The table covers 11 crystals of space group P31c. For each one it lists the band gap and mean nearest-neighbour distance, as calculated in VASP with PBEsol.

\begin{tabular}{lrr}
\hline
crystal & band gap (eV) & mean nearest-neighbour distance (Å) \\
\hline
Ge3N4 & 2.24 & 1.8341 \\
KAlGeO4 & 3.80 & 1.9163 \\
Si3P4 & 0.71 & 2.2400 \\
Sn3N4 & 0.29 & 2.0297 \\
Si3N4 & 4.54 & 1.7319 \\
Si3As4 & 0.23 & 2.3762 \\
Si3Ge3N8 & 3.54 & 1.7637 \\
Ge3P4 & 0.15 & 2.3359 \\
Si3Sb4 & 0.00 & 2.6116 \\
KAlSnO4 & 2.68 & 1.9378 \\
Ge3As4 & 0.00 & 2.4707 \\
\hline
\end{tabular}

If we sort the table by mean nearest-neighbour distance, Si3Sb4 comes out on top with 2.6116 Å and Si3N4 at the bottom with 1.7319 Å. A larger band gap usually goes with a smaller mean nearest-neighbour distance in this table. This is a tendency, and it has exceptions. KAlGeO4 and Ge3N4 run against this: KAlGeO4 has the larger band gap (3.80 eV against 2.24 eV), yet its mean nearest-neighbour distance is larger (1.9163 Å against 1.8341 Å). The series Si3N4 1.7319 Å, Ge3N4 1.8341 Å, Sn3N4 2.0297 Å swaps one element for its heavier neighbour in the same group, and the mean nearest-neighbour distance rises throughout. With PBEsol, calculated band gaps usually come out smaller than measured ones.